Films with (110) faces: electron affinity, ionisation energy and minimum direct gap

The table lists the electron affinity, ionisation energy and minimum direct gap of 8 films with (110) faces. All values were calculated with HSE06+D3(BJ) in VASP 6.6.1. We used structures relaxed with PBEsol.

| crystal | crystal structure | film | electron affinity (eV) | ionisation energy (eV) | minimum direct gap (eV) |
|---|---|---|---|---|---|
| LiCl(110) | rock salt | 10.7 Å | 1.30 | 7.690 | 6.39 |
| ZnS(110) | zinc blende | 5.7 Å | 3.29 | 6.678 | 3.68 |
| AlSb(110) | zinc blende | 4.4 Å | 3.57 | 5.594 | 2.24 |
| CuI(110) | zinc blende | 4.2 Å | 2.19 | 5.475 | 3.28 |
| LiAsSe2(110) | C2/m | 16.3 Å | 4.85 | 5.320 | 0.47 |
| InAs(110) | zinc blende | 10.8 Å | 3.91 | 5.238 | 1.33 |
| SnC(110) | zinc blende | 7.1 Å, H-capped | 2.12 | 5.078 | 3.01 |
| InSb(110) | zinc blende | 9.2 Å | 3.55 | 4.922 | 1.49 |

The ionisation energy ranges from 4.922 eV for InSb(110) to 7.690 eV for LiCl(110). In most cases, a higher ionisation energy goes with a larger minimum direct gap. An exception is LiAsSe2(110). Its ionisation energy of 5.320 eV is higher than the 5.078 eV of SnC(110). Its minimum direct gap of 0.47 eV is smaller than the 3.01 eV of SnC(110).